### Calculated density and mean nearest-neighbour distance for crystals that contain arsenic

None of the numbers in this table were measured. They are the density and mean nearest-neighbour distance of 10 crystals that contain arsenic, computed with TPSS in VASP 6.6.1. One column is different in kind: the mean atomic mass is simply worked out from the formula of each crystal.

<table>
<tr><th>crystal</th><th>density (g/cm³)</th><th>mean atomic mass (u)</th><th>mean nearest-neighbour distance (Å)</th></tr>
<tr><td>AlGa2As2P (I-4m2)</td><td>4.30</td><td>57.87</td><td>2.4276</td></tr>
<tr><td>KIn2AsC (P4mm)</td><td>4.40</td><td>71.13</td><td>2.5490</td></tr>
<tr><td>In5BAs4P2 (P1)</td><td>4.99</td><td>78.88</td><td>2.3786</td></tr>
<tr><td>AlInSbAs (P-4m2)</td><td>4.80</td><td>84.62</td><td>2.6239</td></tr>
<tr><td>BeCdSnPbAs4 (I-4)</td><td>5.90</td><td>93.38</td><td>2.4331</td></tr>
<tr><td>InAs (wurtzite)</td><td>5.39</td><td>94.87</td><td>2.6651</td></tr>
<tr><td>InAs (C2/m)</td><td>6.98</td><td>94.87</td><td>3.0239</td></tr>
<tr><td>GaIn3SbAs3 (Pmm2)</td><td>5.38</td><td>95.09</td><td>2.6392</td></tr>
<tr><td>In3SbAsP (Imm2)</td><td>5.22</td><td>95.35</td><td>2.6723</td></tr>
<tr><td>Tl3AsO3 (R3m)</td><td>8.20</td><td>105.15</td><td>2.1463</td></tr>
</table>

As a rule of thumb, the mean atomic mass follows the density here. A crystal whose density is higher mostly has a mean atomic mass that is higher. Compare BeCdSnPbAs4 and In3SbAsP: the density is higher for BeCdSnPbAs4 (5.90 g/cm³, against 5.22 g/cm³), while the mean atomic mass is lower (93.38 u, against 95.35 u). The atoms of In3SbAsP are heavier than those of BeCdSnPbAs4, yet In3SbAsP is still the less dense crystal. This is because its atoms are more spread out, with a volume per atom of 30.33 Å³ against 26.29 Å³. No crystal here exceeds Tl3AsO3 in density, which reaches 8.20 g/cm³, and none falls below AlGa2As2P, at 4.30 g/cm³.